### Electron affinity and minimum direct gap of films with (11-20) faces

For 10 films with (11-20) faces we calculated the electron affinity and minimum direct gap with HSEsol, using VASP. The results are collected in the table below. Prior to these calculations, all structures were relaxed with PBE.

| crystal | crystal structure | film | electron affinity (eV) | minimum direct gap (eV) |
|---|---|---|---|---|
| ZnSnAs2(11-20) | P3m1 | 4.2 Å | 3.92 | 2.055 |
| In2SbAs(11-20) | P3m1 | 9.1 Å | 3.96 | 1.374 |
| Al2SbAs(11-20) | P3m1 | 8.4 Å | 3.68 | 1.990 |
| Cd2TeSe(11-20) | P3m1 | 11.3 Å | 4.12 | 1.936 |
| Al3As2P(11-20) | P3m1 | 6.0 Å | 4.98 | 1.058 |
| Ge2SnTeSe2(11-20) | P3m1 | 6.2 Å | 4.24 | 1.308 |
| InN(11-20) | wurtzite | 3.6 Å | 4.25 | 2.125 |
| AlIn2AsP2(11-20) | P3m1 | 4.2 Å | 3.41 | 2.687 |
| InSb(11-20) | wurtzite | 4.7 Å | 3.51 | 1.962 |
| ZnCdTe2(11-20) | P3m1 | 6.8 Å | 3.42 | 2.635 |

The largest minimum direct gap in the table is that of AlIn2AsP2(11-20) (2.687 eV), and the smallest is that of Al3As2P(11-20) (1.058 eV). Crystals with a larger electron affinity generally have a smaller minimum direct gap.

InN(11-20) and In2SbAs(11-20) depart from this pattern: with 4.25 eV against 3.96 eV, InN(11-20) has the larger electron affinity, yet its minimum direct gap of 2.125 eV is larger than the 1.374 eV found for In2SbAs(11-20). Another departure from the tendency concerns ZnSnAs2(11-20) and InSb(11-20), with electron affinity values of 3.92 eV and 3.51 eV and minimum direct gap values of 2.055 eV and 1.962 eV, respectively, so that the larger electron affinity is here accompanied by the larger minimum direct gap. Although their electron affinities are nearly equal, at 4.24 eV for Ge2SnTeSe2(11-20) and 4.25 eV for InN(11-20), the two crystals differ markedly in minimum direct gap: 1.308 eV against 2.125 eV.